Crystals of space group R3m: calculated static permittivity and volume per atom

The static permittivity and volume per atom of 7 crystals of space group R3m have been calculated with r2SCAN, using the unnamed plane-wave code. The results are collected in the following table.

```
crystal    static relative permittivity  volume per atom (Å³)
RbKNb2O6                          25.29                 13.35
RbIO3                              7.47                 18.73
HfSiC2                            15.29                 13.11
ScAlSb2O6                         12.99                 13.03
Al4GaAs4P                         10.61                 22.37
ScInN2                            11.89                 14.99
KBrO3                              6.26                 16.91
```

Of all entries, Al4GaAs4P has the largest volume per atom, at 22.37 Å³, while ScAlSb2O6 has the smallest, at 13.03 Å³. Where the static permittivity is higher, the volume per atom is mostly smaller. An exception is found in RbKNb2O6 and ScAlSb2O6: the static permittivity of RbKNb2O6 is higher (25.29 against 12.99), yet its volume per atom is larger (13.35 Å³ against 13.03 Å³). A deviation of the same kind is observed for Al4GaAs4P relative to KBrO3. The static permittivity of Al4GaAs4P is higher, at 10.61 against 6.26, but a larger volume per atom is obtained for it (22.37 Å³ against 16.91 Å³).